The table below lists mean nearest-neighbour distance and density for 8 crystals that contain lanthanum, calculated with PET-OMat-S in UPET.

```
crystal,structure,mean nearest-neighbour distance (Å),density (g/cm³)
LaGa3Rh,I4mm,2.6311,7.41
KLaTeS,R3m,3.1239,4.10
LaTi2TaO8,I-4m2,1.8976,5.61
La2FeRuSi2,P-4m2,2.6136,6.43
LaGaIn,P-6m2,2.9173,6.63
La2CoCuSb4,P-4m2,2.9152,7.44
La2AlFeO6,P4/mmm,2.0637,6.70
La4Mn3FeSi4,Pmm2,2.6128,5.91
```

La2CoCuSb4 has the highest density here, at 7.44 g/cm³, and KLaTeS the lowest, at 4.10 g/cm³. There is no clear link between density and mean nearest-neighbour distance in this set. With densities of 6.63 g/cm³ and 6.70 g/cm³, LaGaIn and La2AlFeO6 are close in density, yet the mean nearest-neighbour distance is 2.9173 Å for LaGaIn and 2.0637 Å for La2AlFeO6.